For 9 crystals that contain tellurium, the table gives the volume per atom and density as we calculate them with PBE, using VASP 6.6.1. Unlike the other columns, the mean atomic mass follows directly from the formula.

| crystal | structure | volume per atom (Å³) | density (g/cm³) | mean atomic mass (u) |
|---|---|---|---|---|
| GaSbTeSe2 | P-6m2 | 47.0 | 3.37 | 95.41 |
| Be3Te | R3m | 18.0 | 3.56 | 38.66 |
| In2Te2O | P-6m2 | 39.3 | 4.23 | 100.17 |
| Be4Cd4Te5O3 | P1 | 28.2 | 4.32 | 73.23 |
| Si3Sb2Te | P-6m2 | 21.2 | 5.93 | 75.90 |
| NbTlTe4 | I4mm | 36.1 | 6.20 | 134.61 |
| Nb2SnTe3 | P4mm | 24.9 | 7.66 | 114.55 |
| Pb3TeSe2 | Imm2 | 32.4 | 7.75 | 151.19 |
| HfW2Te2 | I4/mmm | 22.5 | 11.81 | 160.27 |

The density tends to rise with the mean atomic mass: where the mean atomic mass is higher, the density is mostly higher too. GaSbTeSe2 and Be4Cd4Te5O3 go against this tendency. The mean atomic mass of GaSbTeSe2 is higher (95.41 u against 73.23 u), yet its density is lower (3.37 g/cm³ against 4.32 g/cm³). The volume per atom of GaSbTeSe2 is 47.0 Å³, while that of Be4Cd4Te5O3 is 28.2 Å³. This difference outweighs the heavier atoms of GaSbTeSe2 and makes it the less dense crystal. GaSbTeSe2 gives the lowest density we find in this table, 3.37 g/cm³, while HfW2Te2 gives the highest density, 11.81 g/cm³.